For 7 crystals of two elements we calculated the density of states near the Fermi level and Drude plasma energy with PBEsol, using GPAW, and collected the results in the table below.

```
crystal,DOS within 0.2 eV of the Fermi level (states/eV per atom),Drude plasma energy (eV)
Li3Cu (Cu3Au type),0.37,6.02
BaZn (CsCl type),0.72,5.07
VC (rock salt),0.55,6.20
InBi (P4/mmm),0.53,8.00
Sc2C (P-3m1),0.89,2.73
TiW4 (R-3m),0.43,5.60
ZrAg (P4/nmm),0.56,4.59
```

The highest density of states near the Fermi level here is that of Sc2C, 0.89 states/eV per atom, and the lowest is that of Li3Cu, 0.37 states/eV per atom. As a rule, the Drude plasma energy is lower where the density of states near the Fermi level is higher. This is a tendency, not a strict law. VC and TiW4 are an example where the tendency fails: the density of states near the Fermi level of VC is higher (0.55 states/eV per atom against 0.43 states/eV per atom), and still its Drude plasma energy, 6.20 eV, is higher than the 5.60 eV found for TiW4.